For 12 crystals of space group I-4m2, shear modulus, elastic constant C11, elastic constant C12 and elastic constant C13 were computed at the PET-OMat-S level with UPET 0.3.1, as listed below.

| crystal | shear modulus (GPa) | C11 (GPa) | C12 (GPa) | C13 (GPa) |
|---|---|---|---|---|
| Si6GeC7 | 175.8 | 468 | 18.90 | 118.59 |
| Al2InSb2As | 25.8 | 89 | 22.09 | 37.56 |
| In5SbP4 | 26.5 | 93 | 23.14 | 40.31 |
| SrZnCuGe2 | 35.4 | 118 | 25.35 | 37.55 |
| MgZn2SeS2 | 26.0 | 103 | 27.23 | 48.30 |
| Ga2InN3 | 83.8 | 280 | 43.42 | 113.75 |
| CaFeCoBi2 | 17.1 | 72 | 51.84 | 46.81 |
| Zn4CdO5 | 35.3 | 184 | 66.37 | 107.01 |
| NbGaCu4O8 | 33.5 | 249 | 99.02 | 48.34 |
| HfGeO4 | 57.7 | 300 | 101.56 | 131.89 |
| ZrNiRuSi2 | 79.9 | 252 | 138.60 | 123.66 |
| VMoC | 104.8 | 470 | 154.35 | 131.21 |

Crystals with a higher elastic constant C11 mostly have a higher shear modulus as well. Counterexample: NbGaCu4O8, elastic constant C11 249 GPa, shear modulus 33.5 GPa, against SrZnCuGe2, elastic constant C11 118 GPa, shear modulus 35.4 GPa. The elastic constant C11 is higher for NbGaCu4O8, the shear modulus lower.

Of all entries, Si6GeC7 reaches the highest shear modulus (175.8 GPa), while CaFeCoBi2 has the lowest (17.1 GPa). Averaged over the 3 crystals that contain germanium, the shear modulus is 89.6 GPa. The remaining entries average 48.1 GPa.